The table lists the minimum direct gap and effective electron mass of 10 crystals that contain gallium, calculated at the r2SCAN+D3(BJ) level with the unnamed code.

| crystal | minimum direct gap (eV) | electron mass (mₑ) |
|---|---|---|
| GaTeCl (Pnnm) | 2.72 | 0.48 |
| Al4GaN5 (R-3m) | 5.01 | 0.44 |
| Ga8Se5S3 (P3m1) | 1.60 | 0.23 |
| GaB5P3N3 (Amm2) | 0.76 | 0.22 |
| AlGa2In3P6 (P31m) | 1.48 | 0.17 |
| AlGa2In3P6 (C2) | 1.73 | 0.15 |
| AlGa2Tl3Se3S3 (Cm) | 0.56 | 0.13 |
| Al3Ga2As5 (R3m) | 1.56 | 0.11 |
| AlGa2In3As6 (C2) | 0.70 | 0.05 |
| AlGa2In3Sb6 (Cm) | 0.40 | 0.04 |

A larger effective electron mass is, for the most part, accompanied by a larger minimum direct gap. One departure from the trend concerns GaB5P3N3 and AlGa2In3P6 (C2): the effective electron mass of GaB5P3N3 is larger (0.22 mₑ versus 0.15 mₑ), yet its minimum direct gap (0.76 eV) is smaller than that of AlGa2In3P6 (C2) (1.73 eV). Among the crystals considered, Al4GaN5 has the largest minimum direct gap (5.01 eV), while AlGa2In3Sb6 has the smallest (0.40 eV).